# Volume per atom, net spin moment per atom and formation energy for a set of crystals of space group P-4m2

The values of volume per atom, net spin moment per atom and formation energy below were calculated, not measured. They cover 9 crystals of space group P-4m2 and were obtained with PBE in VASP. The mean atomic mass is not a result of the calculations. It follows from the formula.

| crystal | volume per atom (Å³) | mean atomic mass (u) | net moment per atom (μB) | formation energy (eV/atom) |
|---|---|---|---|---|
| MnCo4Ni3 | 11.1 | 58 | 1.42 | 0.00 |
| Co3Ni3Ru2 | 11.8 | 69 | 1.11 | 0.14 |
| MnFeNi4Pd2 | 12.5 | 70 | 1.24 | −0.10 |
| TiFeNi3Pt3 | 13.4 | 108 | 0.66 | −0.46 |
| FeNi3PdPt3 | 13.5 | 115 | 0.80 | −0.12 |
| HfFeNi | 13.9 | 98 | 0.50 | −0.38 |
| Mn2CuAuAs2 | 16.3 | 87 | 1.14 | 0.02 |
| Mn4Si3Sb5 | 17.7 | 76 | 0.74 | 0.07 |
| La2FeMoGe2 | 22.0 | 96 | 0.30 | −0.38 |

As a tendency, a larger net spin moment per atom goes with a smaller volume per atom. The tendency does not hold for Mn2CuAuAs2 and TiFeNi3Pt3. Mn2CuAuAs2 has a larger net spin moment per atom (1.14 μB vs. 0.66 μB). Its volume per atom is nonetheless larger (16.3 Å³ vs. 13.4 Å³). For the 6 crystals that contain nickel, the mean volume per atom is 12.7 Å³. For the rest it is 18.7 Å³. The largest volume per atom belongs to La2FeMoGe2. The smallest belongs to MnCo4Ni3.